A computational survey of density of states near the Fermi level and change in volume per atom in point defects in crystals that contain strontium

The following table summarizes calculated density of states near the Fermi level and change in volume per atom for 10 point defects in crystals that contain strontium. The calculations employed PBEsol as implemented in VASP.

```
crystal   crystal structure                      defect  DOS within 0.4 eV of the Fermi level (states/eV per atom)  change in volume (%)
SrPtSi                P2_13   K-doped, cell of 24 atoms                                                      0.277                   0.5
SrPt2           cubic Laves   Y-doped, cell of 24 atoms                                                      0.582                  -0.7
SrCu4As2               R-3m   K-doped, cell of 28 atoms                                                      0.240                   1.1
SrCd              CsCl type  Ba-doped, cell of 32 atoms                                                      0.716                   0.8
SrCuP              P6_3/mmc  Pb-doped, cell of 24 atoms                                                      0.209                   4.8
SrAuSi3                I4mm  Ge-doped, cell of 25 atoms                                                      0.270                   0.9
SrFeCO2              P4/mmm                     16.7% N                                                      0.434                  -0.7
SrPd5                P6/mmm                    16.7% La                                                      0.819                  -0.1
SrCuH3     cubic perovskite  Cd-doped, cell of 40 atoms                                                      0.063                   4.1
SrLaCuO4               I4mm                     12.5% N                                                      0.351                   0.0
```

Separating the 4 crystals that contain copper from the rest gives mean change in volume per atom values of 2.5 % and 0.1 %, respectively. Crystals with a larger change in volume per atom tend to have a lower density of states near the Fermi level. A counterexample is given by Ba-doped SrCd and SrFeCO2 with 16.7% N. With a change in volume per atom of 0.8 %, Ba-doped SrCd exceeds SrFeCO2 with 16.7% N (-0.7 %) in this respect, but its density of states near the Fermi level, 0.716 states/eV per atom, is higher than the 0.434 states/eV per atom found for SrFeCO2 with 16.7% N.